This table collects calculated maximum atomic spin moment and gap between filled and empty levels for 11 point defects in crystals that contain zirconium. The method throughout is LAK, and the program is VASP. The crystal structures were relaxed beforehand with PBEsol, a different method from the one used for the values here.

| crystal | crystal structure | defect | max. spin moment of an atom (μB) | gap between filled and empty levels (eV) |
|---|---|---|---|---|
| ZrGeO4 | I4_1/a | Ga-doped, cell of 24 atoms | 0.112 | 0.00 |
| ZrTiO4 | I-4m2 | Bi-doped, −1% biaxial strain in the (001) plane, cell of 30 atoms | 0.175 | 0.54 |
| ZrHfGe2O8 | I-4m2 | Sb-doped, cell of 36 atoms | 0.202 | 0.38 |
| ZrSn3S8 | R-3m | P-doped, cell of 24 atoms | 0.296 | 0.19 |
| BaSrZrTiO6 | F-43m | 16.7% N | 0.569 | 0.06 |
| ZrHfTiGeO8 | Pm | 12.5% N | 0.589 | 1.43 |
| ZrHfO4 | C2/m | Zr vacancy, cell of 35 atoms | 0.605 | 0.13 |
| Zr3TiO8 | I-42m | H interstitial, cell of 25 atoms | 0.639 | 0.17 |
| ZrO2 | P4_2/nmc | 12.5% Ta | 0.700 | 0.10 |
| ZrHf3O8 | Amm2 | Nb-doped, cell of 24 atoms | 0.781 | 0.52 |
| Zr3HfO8 | I-42m | Nb-doped, cell of 24 atoms | 0.862 | 0.49 |

The maximum atomic spin moment ranges from 0.112 μB for Ga-doped ZrGeO4 to 0.862 μB for Nb-doped Zr3HfO8. The maximum atomic spin moment does not follow the gap between filled and empty levels in any clear way across the crystals listed. Averaged over the 3 crystals that contain germanium, the maximum atomic spin moment is 0.301 μB, compared with 0.578 μB for the rest.